Band gap and ionisation energy of films with (11-20) faces

The following table collects band gap and ionisation energy for 7 films with (11-20) faces. These are calculated values, obtained with PBEsol using VASP.

| crystal | crystal structure | film | band gap (eV) | ionisation energy (eV) |
|---|---|---|---|---|
| SiGe2(11-20) | P3m1 | 7.9 Å, H-capped | 1.15 | 4.5 |
| GaIn4Sb2P3(11-20) | R3m | 6.4 Å | 0.36 | 5.0 |
| Mg3P2(11-20) | P-3m1 | 12.4 Å | 0.92 | 4.3 |
| ZnCdTeSe(11-20) | R3m | 4.3 Å | 2.08 | 5.6 |
| Zn3Te2Se(11-20) | P3m1 | 8.4 Å | 1.73 | 5.3 |
| AlGaAsN(11-20) | P3m1 | 3.6 Å | 2.25 | 5.5 |
| MgSiN2(11-20) | P3m1 | 10.8 Å | 1.64 | 4.6 |

There is a tendency in the table for the band gap to be larger where the ionisation energy is higher. GaIn4Sb2P3(11-20) and SiGe2(11-20) are one example that goes against this tendency. GaIn4Sb2P3(11-20) has the higher ionisation energy (5.0 eV against 4.5 eV), but its band gap is smaller: 0.36 eV against 1.15 eV.